## Point defects in crystals that contain magnesium and their gap between filled and empty levels and outward shift of the neighbours

This section reports the gap between filled and empty levels and outward shift of the neighbours of 8 point defects in crystals that contain magnesium. The values were computed at the PBE level using VASP.

| crystal | crystal structure | defect | gap between filled and empty levels (eV) | mean outward shift of neighbours (Å) |
|---|---|---|---|---|
| Mg3ZnF8 | Pmmm | F vacancy (site 2 of 4), cell of 35 atoms | 0.31 | -0.097 |
| MgS | rock salt | S vacancy, cell of 31 atoms | 1.26 | -0.070 |
| MgZn3O4 | Pmm2 | O vacancy (next to 2 Mg and 2 Zn), cell of 31 atoms | 1.74 | -0.090 |
| MgSnN2 | P3m1 | Mg vacancy, −2% biaxial strain in the (0001) plane, cell of 35 atoms | 0.00 | 0.155 |
| Mg4ZnO5 | R-3m | Zn vacancy, cell of 39 atoms | 0.00 | 0.081 |
| Mg5Zn2O7 | C2/m | O vacancy (next to 4 Mg and 2 Zn), cell of 41 atoms | 2.48 | -0.047 |
| MgZn2Cd3S6 | Cm | S-on-Cd antisite (site 3 of 3), cell of 24 atoms | 0.04 | 0.020 |
| MgZn5O6 | P31m | Zn vacancy (site 1 of 2), cell of 35 atoms | 0.00 | 0.222 |

Crystals with a larger outward shift of the neighbours tend to have a smaller gap between filled and empty levels. The tendency does not hold for the O vacancy in Mg5Zn2O7 and the F vacancy in Mg3ZnF8. Of the two, the O vacancy in Mg5Zn2O7 has the larger outward shift of the neighbours, at -0.047 Å compared with -0.097 Å. Its gap between filled and empty levels, however, is larger: 2.48 eV compared with 0.31 eV. The outward shift of the neighbours ranges from -0.097 Å for the F vacancy in Mg3ZnF8 to 0.222 Å for the Zn vacancy in MgZn5O6.